**Computed maximum atomic spin moments for crystals of space group P321 that contain fluorine**

We computed the maximum atomic spin moments of 9 crystals of space group P321 that contain fluorine at the r2SCAN level in VASP, and the table gathers the values. The geometries used throughout were relaxed beforehand with PBE+U, a different method from the one used for the properties. The mean atomic mass is not produced by the calculations but is fixed by the formula.

| crystal | mean atomic mass (u) | max. spin moment of an atom (μB) |
|---|---|---|
| LiAlNiF6 | 23 | 1.79 |
| GaNiCuF6 | 34 | 1.70 |
| NaFeHgF6 | 44 | 4.28 |
| MnInAgF6 | 44 | 4.63 |
| LiMnInF6 | 32 | 4.64 |
| LiMnGaF6 | 27 | 4.64 |
| Na2LiFe6F18 | 27 | 4.19 |
| Na6TiCr2F18 | 23 | 1.96 |
| LiMnAlF6 | 23 | 4.65 |

The maximum atomic spin moment and the mean atomic mass vary largely independently of each other across the table. Although their maximum atomic spin moment is nearly identical, 4.63 μB for MnInAgF6 and 4.64 μB for LiMnInF6, the two differ clearly in mean atomic mass, with 44 u and 32 u.